# Exercise: lattice parameter a and bulk modulus across crystals of space group R3

The table below lists the calculated lattice parameter a and bulk modulus of 13 crystals of space group R3, obtained with SevenNet-l3i5+D3(BJ) in SevenNet.

| crystal | a (Å) | bulk modulus (GPa) |
|---|---|---|
| LaScFeBiO6 | 5.6898 | 72.58 |
| LuAlGa2S6 | 6.2552 | 87.10 |
| ScAlGa2S6 | 6.1800 | 92.59 |
| Li4Ta3NbO12 | 5.1590 | 122.20 |
| LaY2ScO6 | 5.8070 | 132.21 |
| MgHf2CdO6 | 5.4364 | 144.57 |
| Sc3InO6 | 5.3948 | 172.58 |
| Mg2TiGeO6 | 5.0391 | 174.80 |
| YAl3O6 | 5.0354 | 189.24 |
| Cu2GeSnO6 | 5.1430 | 190.69 |
| ScAlO3 | 5.0769 | 199.63 |
| ScAlGa2O6 | 5.0601 | 199.81 |
| ScAl3O6 | 4.9236 | 219.24 |

At the top of the range stands ScAl3O6, with a bulk modulus of 219.24 GPa. At the bottom stands LaScFeBiO6, with 72.58 GPa. Lattice parameter a and bulk modulus tend to move in opposite directions here, a larger lattice parameter a mostly coming with a lower bulk modulus.

ScAlGa2S6 runs against this trend. Its lattice parameter a is larger than that of LaScFeBiO6 (6.1800 Å against 5.6898 Å), yet its bulk modulus is higher (92.59 GPa against 72.58 GPa). Turning to MgHf2CdO6 and Li4Ta3NbO12, we meet another exception. The lattice parameter a is larger for MgHf2CdO6 (5.4364 Å) than for Li4Ta3NbO12 (5.1590 Å), yet the bulk modulus of MgHf2CdO6 is higher, at 144.57 GPa compared with 122.20 GPa for Li4Ta3NbO12. Similar lattice parameter a does not guarantee similar bulk modulus, as Li4Ta3NbO12 (5.1590 Å, 122.20 GPa) and Cu2GeSnO6 (5.1430 Å, 190.69 GPa) show.